Calculations with PBE, carried out in VASP, provided the electron affinity, ionisation energy and minimum direct gap of the 8 films with (100) faces that contain nitrogen given in the table. All calculations were performed on structures previously relaxed with PBEsol.

```
crystal         crystal structure    film  electron affinity (eV)  ionisation energy (eV)  minimum direct gap (eV)
TaNO(100)                    C2/m  18.7 Å                    4.58                     6.8                     2.32
Al2GaInN4(100)                I-4   9.1 Å                    4.26                     4.7                     0.58
Al2B3N5(100)                   C2  12.5 Å                    2.07                     5.6                     3.62
SrZnNF(100)                P4/nmm   7.3 Å                    3.51                     4.6                     1.05
MgSiN2(100)                Pna2_1  13.2 Å                    2.52                     4.8                     2.35
MgGeN2(100)                Pna2_1  13.7 Å                    3.39                     4.8                     1.48
Hf2N2O(100)                  C2/m  17.8 Å                    2.81                     4.8                     2.10
AlBN2(100)                 Pmn2_1   4.2 Å                    2.98                     5.2                     2.36
```

The largest minimum direct gap in the table is found for Al2B3N5(100), at 3.62 eV, and the smallest for Al2GaInN4(100), at 0.58 eV. In general, a higher ionisation energy is accompanied by a larger minimum direct gap. An exception to this trend is TaNO(100): its ionisation energy is higher than that of AlBN2(100) (6.8 eV vs 5.2 eV), yet its minimum direct gap is smaller (2.32 eV vs 2.36 eV).